Calculations with SevenNet-l3i5, carried out in SevenNet, yielded the Poisson's ratio, formation energy and Debye temperature of the 12 crystals that contain oxygen shown in the table.

```json
[
  {"crystal": "GaIn2BiO6", "structure": "R3", "Poisson's ratio": 0.3444, "formation energy (eV/atom)": -1.48, "elastic Debye temperature (K)": 365},
  {"crystal": "LaInCu2O4", "structure": "C2/m", "Poisson's ratio": 0.3830, "formation energy (eV/atom)": -1.70, "elastic Debye temperature (K)": 285},
  {"crystal": "Ga2O3", "structure": "R-3c", "Poisson's ratio": 0.3187, "formation energy (eV/atom)": -1.82, "elastic Debye temperature (K)": 565},
  {"crystal": "Mg2PbO4", "structure": "spinel", "Poisson's ratio": 0.3161, "formation energy (eV/atom)": -1.89, "elastic Debye temperature (K)": 392},
  {"crystal": "BaTaPO2", "structure": "P4/mmm", "Poisson's ratio": 0.2695, "formation energy (eV/atom)": -1.96, "elastic Debye temperature (K)": 417},
  {"crystal": "ScAuO2", "structure": "R-3m", "Poisson's ratio": 0.3779, "formation energy (eV/atom)": -2.22, "elastic Debye temperature (K)": 291},
  {"crystal": "Mg4SiGeO8", "structure": "P3m1", "Poisson's ratio": 0.2725, "formation energy (eV/atom)": -2.52, "elastic Debye temperature (K)": 616},
  {"crystal": "Zr2Si2SO7", "structure": "Cm", "Poisson's ratio": 0.2874, "formation energy (eV/atom)": -2.70, "elastic Debye temperature (K)": 505},
  {"crystal": "Hf2SiGeO8", "structure": "Cmm2", "Poisson's ratio": 0.2697, "formation energy (eV/atom)": -2.71, "elastic Debye temperature (K)": 589},
  {"crystal": "HfTiTaNbO8", "structure": "Cmm2", "Poisson's ratio": 0.3295, "formation energy (eV/atom)": -2.88, "elastic Debye temperature (K)": 470},
  {"crystal": "Ba2YNbO6", "structure": "P4/mmm", "Poisson's ratio": 0.2648, "formation energy (eV/atom)": -2.93, "elastic Debye temperature (K)": 464},
  {"crystal": "SrCaHf2O6", "structure": "Amm2", "Poisson's ratio": 0.2541, "formation energy (eV/atom)": -3.36, "elastic Debye temperature (K)": 483}
]
```

Among the crystals listed, GaIn2BiO6 has the highest formation energy, at -1.48 eV/atom, and SrCaHf2O6 the lowest, at -3.36 eV/atom. A general tendency is observed for the Poisson's ratio and the formation energy to rise together.

An exception is formed by HfTiTaNbO8 and BaTaPO2: HfTiTaNbO8 has the higher Poisson's ratio (0.3295 against 0.2695), yet its formation energy is lower (-2.88 eV/atom against -1.96 eV/atom). A mean formation energy of -2.98 eV/atom is found for the 3 crystals that contain hafnium. The others average -2.14 eV/atom.